Volume per atom, density, density of states near the Fermi level and formation energy across crystals of space group P2/m that contain selenium

Here we collect 7 crystals of space group P2/m that contain selenium. For each, the volume per atom, density, density of states near the Fermi level and formation energy were calculated with rev-vdW-DF2, using VASP.

| crystal | volume per atom (Å³) | density (g/cm³) | DOS within 0.2 eV of the Fermi level (states/eV per atom) | formation energy (eV/atom) |
|---|---|---|---|---|
| ReSnSe2S2 | 21.5 | 6.777 | 0.583 | -0.29 |
| PdSnSe4 | 22.5 | 6.652 | 0.256 | -0.33 |
| NbPtTe2Se2 | 25.2 | 7.698 | 0.709 | -0.36 |
| NbFeTe2Se2 | 22.9 | 6.800 | 0.673 | -0.36 |
| MoSnSe2S2 | 22.1 | 5.476 | 0.574 | -0.43 |
| TiPtSe4 | 21.7 | 7.144 | 0.336 | -0.68 |
| ZrTiSe4 | 23.2 | 5.420 | 0.224 | -1.24 |

Crystals with a higher density of states near the Fermi level mostly have a higher density as well, although this is a tendency rather than a strict rule. An exception appears with ReSnSe2S2 and TiPtSe4. The density of ReSnSe2S2 is lower (6.777 g/cm³, against 7.144 g/cm³ for TiPtSe4), even though ReSnSe2S2 has the higher density of states near the Fermi level (0.583 states/eV per atom, against 0.336 states/eV per atom). NbPtTe2Se2 has the highest density of the table, 7.698 g/cm³. At the other end is ZrTiSe4, with 5.420 g/cm³.